### A table of crystals that contain rhodium and their maximum atomic spin moment, degree of spin polarisation near the Fermi level and density of states near the Fermi level

For a first look at crystals that contain rhodium, the table shows the maximum atomic spin moment, degree of spin polarisation near the Fermi level and density of states near the Fermi level of 7 of them, as calculated with rSCAN in VASP 6.6.1. Before these calculations, the crystal structures had been relaxed with a different method, PBEsol. You do not need a calculation for the mean atomic mass: it comes straight from the formula.

| crystal | mean atomic mass (u) | max. spin moment of an atom (μB) | degree of spin polarisation (%) | DOS within 0.2 eV of the Fermi level (states/eV per atom) |
|---|---|---|---|---|
| MnNiRhSn (F-43m) | 83.8 | 3.9 | 44.2 | 0.7 |
| CoRh (WC type) | 80.9 | 2.1 | 49.0 | 0.8 |
| Co2Rh (C2/m) | 73.6 | 2.0 | 61.5 | 0.9 |
| Co2RhRu (P3m1) | 80.5 | 1.9 | 19.1 | 1.0 |
| CoRh (R-3m) | 80.9 | 2.1 | 62.0 | 1.1 |
| CoRh (P3m1) | 80.9 | 2.0 | 19.5 | 1.2 |
| FePd2Rh (Heusler) | 92.9 | 3.4 | 25.7 | 1.2 |

Of all the crystals in the table, MnNiRhSn has the largest maximum atomic spin moment, 3.9 μB, and Co2RhRu has the smallest, 1.9 μB. There is a tendency here: a larger maximum atomic spin moment usually goes along with a higher mean atomic mass. The trend is not followed by MnNiRhSn and FePd2Rh. The maximum atomic spin moment of MnNiRhSn is larger (3.9 μB, against 3.4 μB for FePd2Rh), while the mean atomic mass of MnNiRhSn, at 83.8 u, is lower than the 92.9 u of FePd2Rh.